This table records the energy above the bulk and mean nearest-neighbour distance calculated for 11 single layers. MACE 0.3.16 was used with MACE-MPA-0+D3(BJ) throughout.

```
crystal,energy above the bulk (J/m²),mean nearest-neighbour distance (Å)
InSb2Se4Br,0.438,2.7208
W2MoS6,0.539,2.4074
GaInS3,0.344,2.3427
Mo2SeS3,0.546,2.4319
BiSbSe3,0.350,2.8632
AlIn2Se3,0.245,2.5182
Sn4SeS7,0.361,2.5881
NbReWS6,0.606,2.4137
TiSn2Se2S4,0.455,2.5337
GaS,0.329,2.3498
YCl3,0.132,2.6608
```

The mean nearest-neighbour distances did not follow the energies above the bulk in any clear way. Of the crystals in the table, NbReWS6 had the highest energy above the bulk, at 0.606 J/m², and YCl3 the lowest, at 0.132 J/m². The energy above the bulk of GaInS3, 0.344 J/m², was close to that of BiSbSe3, 0.350 J/m². Their mean nearest-neighbour distances differed clearly, however: 2.3427 Å against 2.8632 Å. Averaged over the 7 crystals that contain sulfur, the energy above the bulk was 0.454 J/m². For the rest it was 0.291 J/m².